Calculated Poisson's ratio and Debye temperature of crystals of space group Cmmm

Below are 15 crystals of space group Cmmm with their Poisson's ratio and Debye temperature. The values come from PBEsol calculations in VASP 6.6.1.

```
crystal,Poisson's ratio,elastic Debye temperature (K)
Al3Sn,0.42,197.2
Sn,0.38,154.7
TiTa,0.38,256.4
AgMo,0.36,311.0
Al3Pt5,0.34,320.6
Cs2Pb2I3Br3,0.33,114.0
TiSi,0.32,505.3
NaCoF4,0.31,356.2
NbMo3,0.31,439.5
SiSn2PbO8,0.30,519.3
BaSrAl8,0.29,344.8
ZrTi2SiO8,0.28,772.2
LaYRu4Si4,0.27,428.4
SrCaZr2O6,0.25,601.5
Mg7ZnSe8,0.24,376.3
```

The Poisson's ratio tends to fall as the Debye temperature rises. Compare TiSi with BaSrAl8: the Debye temperature is 505.3 K and 344.8 K respectively, so TiSi has the higher Debye temperature, yet its Poisson's ratio is higher (0.32 against 0.29). Likewise, SiSn2PbO8 and Mg7ZnSe8 do not follow the pattern. SiSn2PbO8 has the higher Debye temperature, 519.3 K against 376.3 K. Its Poisson's ratio, however, is higher than the one obtained for Mg7ZnSe8: 0.30 compared with 0.24.